**Gap between filled and empty levels, distance to the site's neighbours and change in volume per atom of point defects in crystals that contain vanadium**

Below are the gap between filled and empty levels, distance to the site's neighbours and change in volume per atom of 6 point defects in crystals that contain vanadium. The calculations used PBEsol as implemented in the unnamed plane-wave code.

```
crystal  crystal structure                      defect  gap between filled and empty levels (eV)  mean distance to neighbours (Å)  change in volume (%)
VGaSe4                 I-4                    12.5% Cd                                      0.00                           2.6235                  0.21
VSeO4               P2_1/c                    3.12% Cl                                      0.00                           2.3575                 -0.01
BiVO4               I4_1/a                    6.25% Cl                                      0.14                           2.3326                  5.76
Ca2VO3                C2/m  Ti-doped, cell of 48 atoms                                      0.10                           2.1740                  0.10
LaVO4               P2_1/c  Hf-doped, cell of 24 atoms                                      0.11                           1.9673                  3.41
CaV2O6                C2/m  Ta-doped, cell of 27 atoms                                      2.76                           1.9280                  2.74
```

Of all entries, BiVO4 with 6.25% Cl has the largest change in volume per atom (5.76 %) and VSeO4 with 3.12% Cl the smallest change in volume per atom (-0.01 %). The gap between filled and empty levels and the change in volume per atom tend to rise together: a larger gap between filled and empty levels usually comes with a larger change in volume per atom. Ti-doped Ca2VO3 and VGaSe4 with 12.5% Cd run counter to this tendency. The gap between filled and empty levels of Ti-doped Ca2VO3 (0.10 eV) exceeds that of VGaSe4 with 12.5% Cd (0.00 eV), whereas the change in volume per atom of Ti-doped Ca2VO3 (0.10 %) is smaller than that of VGaSe4 with 12.5% Cd (0.21 %).